Calculated Young's modulus, transverse speed of sound and longitudinal speed of sound of crystals of space group Amm2

The following table presents calculated values of the Young's modulus, transverse speed of sound and longitudinal speed of sound for 12 crystals of space group Amm2. The calculations were performed in MACE 0.3.16 with MACE-MPA-0.

\begin{tabular}{lrrr}
\hline
crystal & Young's modulus (GPa) & transverse speed of sound (km/s) & longitudinal speed of sound (km/s) \\
\hline
Mg2ZnCdSeS3 & 52.29 & 2.378 & 4.8 \\
Mg2ZnCdO4 & 75.19 & 2.529 & 5.5 \\
KScZr2O6 & 85.02 & 2.746 & 6.3 \\
Ti2Co3Si3Ge & 102.21 & 2.465 & 5.9 \\
Ti5NiPb2B & 120.56 & 2.390 & 4.7 \\
LiGaNi3Cu3 & 122.26 & 2.419 & 4.8 \\
KLaRu2O6 & 161.94 & 3.144 & 6.0 \\
BaSrZr2O6 & 192.98 & 3.705 & 6.5 \\
Al4SiSnO10 & 237.69 & 4.703 & 8.7 \\
NbWSi2Ge2 & 320.54 & 3.858 & 6.4 \\
Ta3Nb3Si4 & 323.34 & 3.562 & 6.3 \\
Ti3VCN3 & 433.25 & 5.649 & 9.6 \\
\hline
\end{tabular}

Of the crystals in the table, Ti3VCN3 has the highest Young's modulus (433.25 GPa) and Mg2ZnCdSeS3 the lowest (52.29 GPa). A tendency can be observed for the transverse speed of sound to be higher in crystals whose Young's modulus is higher, though not without exceptions. The tendency does not hold for Ti5NiPb2B and Mg2ZnCdO4. The Young's modulus is 120.56 GPa for Ti5NiPb2B and 75.19 GPa for Mg2ZnCdO4, but the transverse speed of sound of Ti5NiPb2B, 2.390 km/s, is lower than the 2.529 km/s of Mg2ZnCdO4.